# Table of lattice parameter b and lattice parameter a for crystals of space group P2/m that contain nitrogen

Below are the lattice parameter b and lattice parameter a for 19 crystals of space group P2/m that contain nitrogen. I obtained every value from PBEsol calculations run in SIESTA 5.4.2.

| crystal | b (Å) | a (Å) |
|---|---|---|
| Sr3Mg3N4 | 3.91 | 5.7921 |
| Y2ScInN4 | 3.35 | 5.7591 |
| Ca3Mg3N4 | 3.77 | 5.7247 |
| ZrHfCN | 3.25 | 5.6259 |
| Zr6HfTiN8 | 3.19 | 5.5302 |
| Zr6HfRuN8 | 3.22 | 5.5259 |
| Zr6HfVN8 | 3.19 | 5.5208 |
| YSc2AlN4 | 3.19 | 5.5104 |
| YScAlGaN4 | 3.16 | 5.4916 |
| Zr2TiN3 | 3.15 | 5.4667 |
| ZrHf2TiN4 | 3.16 | 5.4602 |
| Hf2TiN3 | 3.13 | 5.4227 |
| HfTaNb2N4 | 3.13 | 5.4026 |
| HfTiNb2N4 | 3.09 | 5.3382 |
| TiMo2N3 | 2.94 | 5.2636 |
| HfW2N3 | 3.07 | 5.2564 |
| ZrHfMo2N4 | 2.96 | 5.0627 |
| HfNbMo2N4 | 2.92 | 4.9912 |
| Ti8CN3 | 3.04 | 4.9370 |

The lattice parameter a ranges from 4.9370 Å for Ti8CN3 to 5.7921 Å for Sr3Mg3N4. I see a general tendency for a larger lattice parameter a to go with a larger lattice parameter b.

I note an exception in TiMo2N3 compared with Ti8CN3: its lattice parameter a is larger (5.2636 Å versus 4.9370 Å), while its lattice parameter b is smaller (2.94 Å versus 3.04 Å). I split the table: the mean lattice parameter a is 5.1058 Å for the 3 crystals that contain molybdenum and 5.4853 Å for the remaining ones.